This table holds calculated effective hole mass and band gap for 19 crystals that contain tellurium, obtained with PBE+D3(BJ) in CP2K. The geometries used here came from an earlier relaxation with PBEsol. The mean atomic mass was derived from the formula rather than computed.

| crystal | structure | hole mass (mₑ) | mean atomic mass (u) | band gap (eV) |
|---|---|---|---|---|
| MgZn2TeSe2 | P3m1 | 0.249 | 73.43 | 0.845 |
| Li4TeSeO8 | Amm2 | 2.437 | 25.88 | 2.715 |
| ZnCd3HgTe5 | Cm | 0.115 | 124.12 | 0.476 |
| MgZnCdTe3 | P3m1 | 0.232 | 97.48 | 1.084 |
| ZnCdHgTe3 | P3m1 | 0.083 | 126.86 | 0.334 |
| Zn2CdHgTe4 | I-4 | 0.117 | 119.27 | 0.566 |
| ZnCd7Te8 | P3m1 | 0.178 | 117.07 | 0.713 |
| K3NaTe2O6 | P-3 | 1.914 | 40.96 | 3.495 |
| Mg2Zn2Te3S | Pm | 0.295 | 74.28 | 0.568 |
| Zn6TeSe3S2 | P2 | 0.370 | 68.41 | 0.546 |
| CsTeCN | Pnma | 1.603 | 71.63 | 3.037 |
| CsGaTe2 | C2/c | 0.722 | 114.46 | 1.439 |
| Zn2CdTeSe2 | P3m1 | 0.189 | 88.12 | 0.588 |
| Zn2TeSe | P2 | 0.126 | 84.33 | 0.484 |
| GaBTeO2 | Cc | 0.416 | 48.03 | 1.040 |
| Zn6Te2Se3S | P1 | 0.412 | 76.37 | 0.487 |
| Zn2Cd2TeSe2S | P3 | 0.254 | 84.15 | 0.942 |
| Zn3TeSeS | P3m1 | 0.237 | 72.46 | 0.479 |
| Zn2Cd2TeSe2S | P31m | 0.261 | 84.15 | 0.881 |

- For effective hole mass, the extremes were Li4TeSeO8 at 2.437 mₑ and ZnCdHgTe3 at 0.083 mₑ.
- Crystals with a larger effective hole mass mostly had a lower mean atomic mass.
- CsGaTe2 and Zn3TeSeS went against this. CsGaTe2 had the larger effective hole mass, 0.722 mₑ against 0.237 mₑ, but its mean atomic mass, 114.46 u, was higher than the 72.46 u of Zn3TeSeS.
- The mean effective hole mass was 1.589 mₑ for the 3 crystals that contain oxygen, against 0.340 mₑ for the rest.